Computed ionisation energy, electron affinity and band gap of sheets that contain tin

This memo covers 7 sheets that contain tin. For each one the table gives ionisation energy, electron affinity and band gap, as calculated with SCAN in VASP. The crystal structures had been relaxed beforehand with rev-vdW-DF2.

```json
[
  {"crystal": "SnSb2Te4", "form": "2 layers", "ionisation energy (eV)": 4.742, "electron affinity (eV)": 4.4, "band gap (eV)": 0.37},
  {"crystal": "SnBiSbTe4", "form": "2 layers", "ionisation energy (eV)": 4.846, "electron affinity (eV)": 4.4, "band gap (eV)": 0.47},
  {"crystal": "Sn2AsBr", "form": "2 layers", "ionisation energy (eV)": 5.264, "electron affinity (eV)": 4.8, "band gap (eV)": 0.49},
  {"crystal": "SnSe", "form": "3 layers", "ionisation energy (eV)": 4.506, "electron affinity (eV)": 3.6, "band gap (eV)": 0.89},
  {"crystal": "SnPS3", "form": "2 layers", "ionisation energy (eV)": 5.940, "electron affinity (eV)": 4.1, "band gap (eV)": 1.84},
  {"crystal": "SnO", "form": "single layer", "ionisation energy (eV)": 5.695, "electron affinity (eV)": 2.8, "band gap (eV)": 2.87},
  {"crystal": "SnPbO2", "form": "single layer", "ionisation energy (eV)": 4.883, "electron affinity (eV)": 2.0, "band gap (eV)": 2.90}
]
```

The band gap is largest for SnPbO2, at 2.90 eV, and smallest for SnSb2Te4, at 0.37 eV. Sorting by electron affinity mostly sorts by band gap in reverse: crystals with a larger electron affinity generally show a smaller band gap. Sn2AsBr goes against this: its electron affinity is larger than that of SnSb2Te4 (4.8 eV against 4.4 eV), yet its band gap is larger (0.49 eV against 0.37 eV).